# Calculated volume per atom and density of states near the Fermi level of crystals of space group Pmm2 that contain niobium

For 12 crystals of space group Pmm2 that contain niobium, we calculated the volume per atom and density of states near the Fermi level with PBEsol, using GPAW, and collect the results in the following table. No calculation is needed for the mean atomic mass, which follows from the formula.

| crystal | volume per atom (Å³) | mean atomic mass (u) | DOS within 0.2 eV of the Fermi level (states/eV per atom) |
|---|---|---|---|
| TaNb2WC4 | 11.031 | 74.83 | 0.634 |
| ZrNbGe2O6 | 13.346 | 42.54 | 0.217 |
| TaNbCo5Ru | 12.082 | 83.70 | 1.001 |
| TiNbSi2 | 14.862 | 49.24 | 0.585 |
| NbVN2 | 9.558 | 42.97 | 0.137 |
| NbCrN2 | 9.271 | 43.23 | 0.453 |
| Ti5Nb | 16.683 | 55.37 | 1.196 |
| NbMoN2 | 10.220 | 54.22 | 0.388 |
| Nb2W2Si3Ge | 15.311 | 88.80 | 0.531 |
| Ta3Nb3Ga2 | 16.870 | 120.13 | 1.332 |
| NbV2WSi4 | 14.043 | 61.37 | 0.583 |
| NbAl4Ag2Mo | 15.933 | 64.07 | 0.605 |

The volume per atom ranges from 9.271 Å³ for NbCrN2 to 16.870 Å³ for Ta3Nb3Ga2. In most cases, a larger volume per atom goes together with a higher density of states near the Fermi level.

Nb2W2Si3Ge is an exception to this trend: its volume per atom is larger than that of TaNb2WC4 (15.311 Å³ against 11.031 Å³), yet its density of states near the Fermi level is lower (0.531 states/eV per atom against 0.634 states/eV per atom). If the table is split into the 3 crystals that contain nitrogen and the others, the mean volume per atom is 9.683 Å³ for the first group and 14.462 Å³ for the second.